Calculated Fermi velocity and density of states near the Fermi level of 6 crystals that contain palladium (r2SCAN+SOC, VASP 6.6.1). The crystal structures had been relaxed with r2SCAN before these calculations.

| crystal | mean Fermi velocity (×10⁵ m/s) | DOS within 0.2 eV of the Fermi level (states/eV per atom) |
|---|---|---|
| InCd2Pd (F-43m) | 12.9 | 0.23 |
| Mg2InPd (F-43m) | 11.5 | 0.24 |
| InPd (CsCl type) | 11.4 | 0.32 |
| AlPd (CsCl type) | 10.9 | 0.30 |
| MgPd (CsCl type) | 8.1 | 0.43 |
| BePd (CsCl type) | 6.2 | 0.40 |

A higher Fermi velocity tends to go with a lower density of states near the Fermi level, with some exceptions. InPd is an exception: its Fermi velocity is higher than that of AlPd (11.4 ×10⁵ m/s against 10.9 ×10⁵ m/s), yet its density of states near the Fermi level is higher (0.32 states/eV per atom against 0.30 states/eV per atom).